For 14 crystals that contain selenium, Young's modulus and volume per atom were calculated with the unnamed plane-wave code at the PBEsol level, and the results are collected below.

| crystal | structure | Young's modulus (GPa) | volume per atom (Å³) |
|---|---|---|---|
| Mg3Cd3SeS5 | Pmm2 | 108 | 19.100 |
| Al2GeSe | I-42d | 79 | 23.622 |
| Be3CdSeS3 | R3m | 104 | 17.073 |
| SnPb3Te2Se2 | R3m | 73 | 30.246 |
| CdCu2SnSe2S2 | Fmm2 | 62 | 22.281 |
| Mg2SeS | R-3m | 119 | 18.788 |
| Zn2SeS | Cm | 83 | 20.721 |
| Zn6TeSe5 | P3m1 | 71 | 23.263 |
| HfTi3Se8 | P1 | 79 | 20.724 |
| Zn2TeSe | Cm | 68 | 25.020 |
| MgZnCd2TeSe3 | P1 | 46 | 27.510 |
| Zr6TeSe5 | P-62m | 189 | 19.934 |
| MgZnCd2Te3Se | P1 | 42 | 30.617 |
| Sn4Te3Se | R3m | 60 | 30.404 |

Ranked by volume per atom, MgZnCd2Te3Se stands at the top with 30.617 Å³ and Be3CdSeS3 at the bottom with 17.073 Å³. With some exceptions, the crystals whose Young's modulus is higher show a smaller volume per atom. The trend does not hold for SnPb3Te2Se2 and CdCu2SnSe2S2. Although SnPb3Te2Se2 has the higher Young's modulus (73 GPa against 62 GPa), its volume per atom is larger: 30.246 Å³ against 22.281 Å³. In the comparison of Zr6TeSe5 with Be3CdSeS3, we found a further exception. Here Zr6TeSe5 has the higher Young's modulus (189 GPa versus 104 GPa for Be3CdSeS3), and still its volume per atom is larger (19.934 Å³ versus 17.073 Å³). For the rest of the table the mean volume per atom is 20.330 Å³, whereas the 7 crystals that contain tellurium average 26.713 Å³.